Results for maximum atomic spin moment and distance to the site's neighbours of point defects in crystals that contain nitrogen

For 6 point defects in crystals that contain nitrogen, the maximum atomic spin moment and distance to the site's neighbours were calculated with LDA in CP2K 2026.2, and the results are collected in the following table.

| crystal | crystal structure | defect | max. spin moment of an atom (μB) | mean distance to neighbours (Å) |
|---|---|---|---|---|
| TiMoN2 | P3m1 | 25% P | 0.00 | 2.4329 |
| BN | – | Se-doped, sheet, cell of 32 atoms | 0.24 | 2.0279 |
| Ge3Sn3N8 | Pm | 6.25% C | 0.73 | 1.9912 |
| NaNO3 | R-3c | 8.33% F | 0.46 | 1.9673 |
| GaN | zinc blende | 12.5% Cr | 2.82 | 1.9213 |
| AlN | zinc blende | Co-doped, cell of 54 atoms | 2.65 | 1.9160 |

Crystals with a larger maximum atomic spin moment tend to have a smaller distance to the site's neighbours. An exception is provided by Ge3Sn3N8 with 6.25% C and NaNO3 with 8.33% F. The maximum atomic spin moment is larger for Ge3Sn3N8 with 6.25% C, at 0.73 μB compared with 0.46 μB, yet the distance to the site's neighbours of Ge3Sn3N8 with 6.25% C is larger, at 1.9912 Å compared with 1.9673 Å. At one end of the range lies TiMoN2 with 25% P, with a distance to the site's neighbours of 2.4329 Å, and at the other end lies Co-doped AlN, with a distance to the site's neighbours of 1.9160 Å.